**Densities of states near the Fermi level of selected crystals of four elements**

The table below lists densities of states near the Fermi level for 7 crystals of four elements, calculated with LAK in VASP 6.6.1. Structures were not relaxed at this level but taken from a PBEsol relaxation. Note on the mass column: it is determined by the formula and involves no calculation.

```
crystal,structure,DOS within 0.2 eV of the Fermi level (states/eV per atom),mean atomic mass (u)
SrAg4CS,P-6m2,0.14,80.5
Al2In3Sb4N,R3m,0.15,89.9
Mn2NiAuSb2,R3m,0.17,101.5
Sc2CuSiN4,P-6m2,0.48,29.7
TiWSN,P-6m2,0.53,69.4
LiAgIr2O6,R3,0.62,59.5
Ir3Mo3SiGe2,P-6,0.82,115.3
```

In this set, density of states near the Fermi level does not follow mean atomic mass in any clear way. Of all entries, Ir3Mo3SiGe2 has the highest density of states near the Fermi level, at 0.82 states/eV per atom. SrAg4CS has the lowest, at 0.14 states/eV per atom.